# Table of band gap and effective electron mass for crystals that contain oxygen

This section reports band gap and effective electron mass of 16 crystals that contain oxygen, computed with PBE in CP2K. The crystal structures had been relaxed with PBEsol before these calculations. Unlike the other columns, the mean atomic mass is obtained from the formula and not computed. With PBE, calculated band gaps are typically smaller than measured ones.

```
crystal     structure  band gap (eV)  mean atomic mass (u)  electron mass (mₑ)
Hf3SiO8         I-42m          4.678                  57.6               1.337
Sr2HfSnO6        I4/m          4.248                  56.8               0.395
Si3SnO8            C2          3.638                  27.6               0.770
LaYAl2O6        I-42m          3.624                  37.8               0.586
Sc2ZnO4           R3m          3.505                  31.3               0.466
Sc4ZnCdO8         R3m          3.340                  34.7               0.532
LaY3Al4O12      Im-3m          2.994                  35.3               0.450
HfTi3O8            Pm          2.963                  37.5               1.690
Zr2SiSnO8        Cmm2          2.780                  38.1               1.420
Sr2NbSbO6        Amm2          2.674                  48.6               1.801
Ga2O3            Pbcn          2.418                  37.5               0.210
WO3            P2_1/c          1.388                  58.0               0.457
NaAgH2O2     P2_12_12          1.375                  27.5               1.712
LiAuRe2O8         I-4          1.178                  58.7               0.756
Cd2Sb2O7        Fd-3m          0.384                  52.8               0.172
BaSrMn2O6       P-6m2          0.299                  43.1               0.774
```

At the upper end of the effective electron mass range is Sr2NbSbO6 with 1.801 mₑ. At the lower end is Cd2Sb2O7 with 0.172 mₑ. Sorting the crystals by mean atomic mass gives no systematic ordering of the effective electron mass. With almost equal mean atomic masses, 37.8 u for LaYAl2O6 and 37.5 u for HfTi3O8, the two crystals differ clearly in effective electron mass, at 0.586 mₑ and 1.690 mₑ.